I ran PBE calculations in Quantum ESPRESSO for 7 crystals of space group Immm, and the table gives the maximum zone-centre phonon frequency without LO shift, shear modulus and lattice parameter b that came out of them.

| crystal | max. phonon at Γ, no LO shift (cm⁻¹) | shear modulus (GPa) | b (Å) |
|---|---|---|---|
| MgPb2SeS2 | 206 | 21 | 5.886 |
| Y2InN3 | 496 | 90 | 4.882 |
| YSc2In2N5 | 572 | 109 | 4.708 |
| Sc2InN3 | 529 | 118 | 4.580 |
| YSc2N3 | 533 | 137 | 4.673 |
| Sc2AlN3 | 607 | 147 | 4.459 |
| Sc3Al2N5 | 720 | 153 | 4.425 |

- I find the highest shear modulus for Sc3Al2N5, 153 GPa, and the lowest for MgPb2SeS2, 21 GPa.
- On the whole, the lattice parameter b is smaller where the shear modulus is higher, though not in every case.
- Compare YSc2N3 with Sc2InN3. Although YSc2N3 has the higher shear modulus, 137 GPa against 118 GPa, its lattice parameter b of 4.673 Å is larger than that of Sc2InN3, 4.580 Å.